## Table of volume per atom and density for crystals that contain gold

The table below lists the volume per atom and density of 9 crystals that contain gold, as I calculated them with r2SCAN+D3(BJ) in GPAW.

| crystal | volume per atom (Å³) | density (g/cm³) |
|---|---|---|
| LiAu (CsCl type) | 14.5 | 11.6 |
| CuAu2Ge3 (P-3m1) | 17.8 | 10.5 |
| Mg2AuAs (Heusler) | 18.2 | 7.3 |
| Cd2AgAu (Heusler) | 18.3 | 12.0 |
| CuAuSn2 (P-31m) | 20.6 | 10.1 |
| Ca2AuAs (Heusler) | 23.1 | 6.3 |
| Sr2AuAs (Heusler) | 27.0 | 6.9 |
| Ba2AuAs (Heusler) | 31.5 | 7.2 |
| LiAuI4 (P2_1/c) | 33.6 | 5.9 |

In most pairs of crystals, the one with the larger volume per atom has the lower density. One deviation concerns Cd2AgAu and CuAu2Ge3: with 18.3 Å³ against 17.8 Å³, Cd2AgAu has the larger volume per atom, yet its density, 12.0 g/cm³, is higher than the 10.5 g/cm³ of CuAu2Ge3. The mean atomic mass explains the result. For Cd2AgAu it is 132.41 u, for CuAu2Ge3 only 112.56 u, and this outweighs the larger volume per atom of Cd2AgAu, so Cd2AgAu is the denser of the two.